# Table of minimum optical phonon frequency, lattice parameter a and elastic constant C33 for crystals of space group P3m1 that contain nitrogen

Calculated values of the minimum optical phonon frequency, lattice parameter a and elastic constant C33 for 11 crystals of space group P3m1 that contain nitrogen are collected in the table. The calculations used r2SCAN in the unnamed code.

| crystal | min. optical phonon at Γ (cm⁻¹) | a (Å) | C33 (GPa) |
|---|---|---|---|
| TaVN | 151 | 2.9913 | 450.87 |
| TiMoN | 182 | 3.0011 | 443.05 |
| HfMoN | 129 | 3.1441 | 446.09 |
| HfTiCN | 193 | 3.0915 | 588.23 |
| InBPN | 135 | 3.3585 | 378.42 |
| Hf2WCN2 | 83 | 3.0151 | 764.69 |
| B2PN | 286 | 2.8908 | 678.46 |
| YAlInN3 | 108 | 3.2376 | 406.16 |
| MgSnN2 | 135 | 3.4223 | 206.82 |
| AlGaBN3 | 146 | 2.9685 | 594.65 |
| TaNbN | 117 | 3.0977 | 421.16 |

A larger lattice parameter a mostly goes with a lower elastic constant C33 in this table. HfTiCN goes against this tendency. Its lattice parameter a is larger than that of TiMoN (3.0915 Å against 3.0011 Å), yet its elastic constant C33, 588.23 GPa, is higher than the 443.05 GPa of TiMoN. Although TiMoN and Hf2WCN2 match closely in lattice parameter a, at 3.0011 Å and 3.0151 Å, their elastic constant C33 is clearly different, 443.05 GPa against 764.69 GPa. Averaged over the 3 crystals that contain hafnium, the elastic constant C33 is 599.67 GPa, compared with 447.45 GPa for the rest. At the top of the range of elastic constant C33 is Hf2WCN2 with 764.69 GPa. At the bottom is MgSnN2 with 206.82 GPa.